Below are lattice parameter c, longitudinal speed of sound and shear modulus of 8 crystals of space group P-42m, all computed with PBE in GPAW 26.7.0.

```
crystal     c (Å)  longitudinal speed of sound (km/s)  shear modulus (GPa)
Y4P2Se2S    6.540                                3.84                  7.5
AlGaIn2As4  5.976                                4.44                 31.2
ZnCdHg2S4   5.843                                3.72                 19.4
Zn2CdHgS4   5.774                                4.22                 23.2
Al4SbAsP2   5.747                                6.13                 39.4
Si6GeSn     5.659                                6.62                 52.1
Si2Ge5C     5.394                                5.87                 55.4
SiGe5C2     5.246                                6.10                 67.0
```

By and large, the crystals with the higher shear modulus are those with the smaller lattice parameter c. Against this tendency, the shear modulus of AlGaIn2As4 exceeds that of ZnCdHg2S4 (31.2 GPa against 19.4 GPa), while its lattice parameter c is larger: 5.976 Å against 5.843 Å. The 3 entries that contain germanium average 58.2 GPa in shear modulus, against 24.1 GPa for all other entries.